The effective hole masses of crystals that contain arsenic

The values in the table were not taken from experiment but calculated with PBE in Elk: they gave the effective hole masses of 8 crystals that contain arsenic. We obtained the mean atomic mass from the formula of each crystal, not from the calculations.

```
crystal     structure  mean atomic mass (u)  hole mass (mₑ)
BAs          wurtzite                    43           0.297
Al3SbAs2         P3m1                    59           0.217
Al2SbAs         P-4m2                    63           0.175
AlInAsP          Pmm2                    62           0.166
Al4Sb3As        P-43m                    69           0.167
Al3SbAsP         P3m1                    51           0.243
Al4As3P         P-43m                    45           0.254
AlAs      zinc blende                    51           0.226
```

On the whole, the effective hole mass was smaller where the mean atomic mass was higher. For Al2SbAs compared with AlInAsP, the tendency was reversed. The mean atomic mass was 63 u against 62 u, while the effective hole mass was 0.175 mₑ against 0.166 mₑ, so Al2SbAs had the higher mean atomic mass and still the larger effective hole mass.